### Crystals of four elements: maximum atomic spin moment, density of states near the Fermi level, Fermi velocity and degree of spin polarisation near the Fermi level

The table lists the maximum atomic spin moment, density of states near the Fermi level, Fermi velocity and degree of spin polarisation near the Fermi level of 15 crystals of four elements, calculated with r2SCAN in GPAW. These calculations started from structures that had already been relaxed with PBEsol.

<table>
<tr><th>crystal</th><th>structure</th><th>max. spin moment of an atom (μB)</th><th>DOS within 0.2 eV of the Fermi level (states/eV per atom)</th><th>mean Fermi velocity (×10⁵ m/s)</th><th>degree of spin polarisation (%)</th></tr>
<tr><td>KTiPBr</td><td>R3m</td><td>0.75</td><td>0.32</td><td>1.02</td><td>100</td></tr>
<tr><td>KTiPI</td><td>R3m</td><td>0.77</td><td>0.38</td><td>1.31</td><td>100</td></tr>
<tr><td>MnNiAuGe</td><td>F-43m</td><td>3.88</td><td>0.50</td><td>5.34</td><td>17</td></tr>
<tr><td>FeCoNiPt</td><td>Pmmm</td><td>3.13</td><td>0.51</td><td>4.69</td><td>44</td></tr>
<tr><td>AlNiRhRu</td><td>F-43m</td><td>1.09</td><td>0.51</td><td>4.00</td><td>38</td></tr>
<tr><td>VMnSbAs</td><td>P3m1</td><td>3.18</td><td>0.55</td><td>3.15</td><td>20</td></tr>
<tr><td>CrCdFeCo</td><td>F-43m</td><td>2.99</td><td>0.61</td><td>3.02</td><td>36</td></tr>
<tr><td>CrGaFeCo</td><td>F-43m</td><td>2.73</td><td>0.62</td><td>2.78</td><td>46</td></tr>
<tr><td>VMnBiAs</td><td>P3m1</td><td>3.32</td><td>0.64</td><td>3.04</td><td>7</td></tr>
<tr><td>AlCoCuIr</td><td>F-43m</td><td>1.45</td><td>0.67</td><td>3.82</td><td>62</td></tr>
<tr><td>AlCoNiRu</td><td>F-43m</td><td>1.56</td><td>0.68</td><td>2.58</td><td>42</td></tr>
<tr><td>ZnCrFeCo</td><td>F-43m</td><td>2.90</td><td>0.69</td><td>1.93</td><td>18</td></tr>
<tr><td>CrFeCoAg</td><td>F-43m</td><td>3.14</td><td>0.81</td><td>2.40</td><td>31</td></tr>
<tr><td>AlCoCuRu</td><td>F-43m</td><td>1.48</td><td>0.89</td><td>2.94</td><td>72</td></tr>
<tr><td>CrFeCoCu</td><td>F-43m</td><td>3.03</td><td>1.11</td><td>1.65</td><td>24</td></tr>
</table>

Of the entries, 3 contain manganese. Their mean degree of spin polarisation near the Fermi level was 15 %, compared with 51 % for the others. Maximum atomic spin moment and degree of spin polarisation near the Fermi level tended to move in opposite directions: where the maximum atomic spin moment was larger, the degree of spin polarisation near the Fermi level was mostly lower. Against this tendency, the degree of spin polarisation near the Fermi level of FeCoNiPt (44 %) was higher than that of ZnCrFeCo (18 %), even though its maximum atomic spin moment was larger (3.13 μB against 2.90 μB). The comparison of CrGaFeCo with AlNiRhRu gave another exception. CrGaFeCo had the larger maximum atomic spin moment, at 2.73 μB against 1.09 μB, and yet its degree of spin polarisation near the Fermi level was higher, at 46 % against 38 %.